Values of change in volume per atom, distance to the site's neighbours and density of states near the Fermi level for 14 point defects in crystals that contain nickel are given below. They were computed with VASP using LDA.

```
crystal      crystal structure                                            defect  change in volume (%)  mean distance to neighbours (Å)  DOS within 0.4 eV of the Fermi level (states/eV per atom)
Zr6NiTe2                 P-62m                                          5.56% Hf                −0.203                             2.54                                                      0.725
Ni4Si3Ge                    Pm                        Pb-doped, cell of 32 atoms                 2.640                             2.60                                                      0.284
Co2NiSi6                 P-3m1                        Zn-doped, cell of 36 atoms                 1.781                             2.42                                                      0.186
NiSnSb2                    R3m                        Fe-doped, cell of 28 atoms                −1.797                             2.43                                                      0.573
Al8Co3Ni4Rh             P4/mmm                                          12.5% Cd                 2.986                             2.79                                                      0.507
NiPt                      R-3m                        Pd-doped, cell of 32 atoms                −0.172                             2.62                                                      1.455
CoNi3Si8                  Pmmm                        Cu-doped, cell of 24 atoms                 1.710                             2.36                                                      0.248
NiAg5Sn2                  Pmm2                                          12.5% Ge                −0.507                             2.81                                                      0.334
CoNiSi4                   R-3m                                            25% Sn                13.996                             2.70                                                      0.281
Al6NiAg2Pt                  Cm                                          5.56% Si                −0.218                             2.82                                                      0.235
NiCu2Au                   P2/m                                            25% Li                −3.158                             2.54                                                      0.587
In2CoNi                 P4/mmm                                            25% Al                 4.211                             2.76                                                      0.645
Ni                         fcc                                          12.5% In                10.242                             2.50                                                      1.344
NiRu                      R-3m  25% Pt, −0.8% biaxial strain in the (0001) plane                 3.788                             2.58                                                      1.325
```

In this table, change in volume per atom does not follow density of states near the Fermi level in any clear way. Similar density of states near the Fermi level does not imply similar change in volume per atom: Pb-doped Ni4Si3Ge has 0.284 states/eV per atom and 2.640 %, CoNiSi4 with 25% Sn has 0.281 states/eV per atom and 13.996 %.